Crystals that contain indium: mean nearest-neighbour distance and formation energy

Calculations with PET-OMat-S in UPET 0.3.1 were carried out for 11 crystals that contain indium. The table gives the resulting mean nearest-neighbour distance and formation energy.

\begin{tabular}{lrrr}
\hline
crystal & structure & mean nearest-neighbour distance (Å) & formation energy (eV/atom) \\
\hline
Y4Sc3InN8 & P2/m & 2.335 & -1.559 \\
Sc2AlInN4 & C2 & 2.161 & -1.127 \\
AlGa2In3Te4S4 & Pm & 2.590 & -0.372 \\
AlGa2In2P5 & Imm2 & 2.433 & -0.368 \\
Al2Ga3In3As8 & P3m1 & 2.531 & -0.302 \\
GaIn2SbAs2 & Imm2 & 2.592 & -0.210 \\
Al2InSb3 & Imm2 & 2.722 & -0.128 \\
In2AuSb3 & P-3m1 & 2.942 & -0.020 \\
Nb4Zn3In6Si3 & Pmm2 & 2.771 & 0.012 \\
Al3In3Ni2 & P2/m & 2.649 & 0.032 \\
In2Cu3Ag3 & Pmm2 & 2.780 & 0.037 \\
\hline
\end{tabular}

Crystals with a higher formation energy tend to have a larger mean nearest-neighbour distance as well. Comparing Al3In3Ni2 with In2AuSb3 gives a counterexample. The formation energy is higher for Al3In3Ni2 (0.032 eV/atom against −0.020 eV/atom), while the mean nearest-neighbour distance is smaller (2.649 Å against 2.942 Å). Of the crystals in the table, In2AuSb3 has the largest mean nearest-neighbour distance (2.942 Å) and Sc2AlInN4 the smallest (2.161 Å).